## Crystals of space group P-43m: band gap, density and lattice parameter a

We calculated the band gap, density and lattice parameter a of 8 crystals of space group P-43m with vdW-DF-C09, using SIESTA 5.4.2. The results are listed below. The mean atomic mass is not a calculated result. It follows directly from the formula.

| crystal | mean atomic mass (u) | band gap (eV) | density (g/cm³) | a (Å) |
|---|---|---|---|---|
| Al3BP4 | 27.0 | 1.00 | 2.431 | 5.28 |
| AlB3P4 | 22.9 | 0.96 | 2.702 | 4.83 |
| Al3InAs4 | 61.9 | 1.39 | 4.200 | 5.81 |
| NaAg3I4 | 106.8 | 1.92 | 4.871 | 6.63 |
| AlIn3As4 | 83.9 | 0.17 | 5.102 | 6.02 |
| Ga3InAs4 | 78.0 | 0.00 | 5.263 | 5.82 |
| Ge5C3 | 49.9 | 0.00 | 5.624 | 4.90 |
| Sn5C3 | 78.7 | 0.00 | 6.319 | 5.49 |

There is a tendency for the density to be lower when the band gap is larger. The tendency does not hold for NaAg3I4 and Al3BP4. Although NaAg3I4 has a larger band gap (1.92 eV against 1.00 eV), its density of 4.871 g/cm³ is higher than the 2.431 g/cm³ of Al3BP4.